**Calculated lattice parameter a, minimum direct gap and density for crystals of space group Imm2 that contain selenium**

Using VASP with LDA, the lattice parameter a, minimum direct gap and density were calculated for 11 crystals of space group Imm2 that contain selenium. The table shows the results.

| crystal | a (Å) | minimum direct gap (eV) | density (g/cm³) |
|---|---|---|---|
| Mg4PbSe5 | 4.20 | 1.63 | 4.2 |
| Sc2GeTe2Se2 | 5.55 | 0.15 | 5.5 |
| Zn3Be2Te4Se | 4.06 | 1.55 | 5.6 |
| Zn3Cd2Te4Se | 4.30 | 0.74 | 5.9 |
| Zn4PbSe5 | 4.00 | 1.38 | 6.0 |
| Cd4PbSe5 | 4.29 | 1.40 | 6.0 |
| Na2Bi2Se3S | 5.73 | 0.68 | 6.2 |
| Mg2Pb3SeS4 | 3.93 | 0.95 | 6.4 |
| Li2Bi2Se3S | 5.62 | 0.62 | 6.5 |
| Pb4TeSe3 | 4.75 | 0.75 | 7.0 |
| Hg4PbSe5 | 4.34 | 0.66 | 7.8 |

Mg4PbSe5 has the largest minimum direct gap in the table, 1.63 eV, and Sc2GeTe2Se2 the smallest, 0.15 eV. In most cases, a crystal with a larger minimum direct gap has a smaller lattice parameter a. Mg4PbSe5 goes against this tendency. Its minimum direct gap is larger than that of Mg2Pb3SeS4 (1.63 eV against 0.95 eV), yet its lattice parameter a, 4.20 Å, is larger than the 3.93 Å of Mg2Pb3SeS4.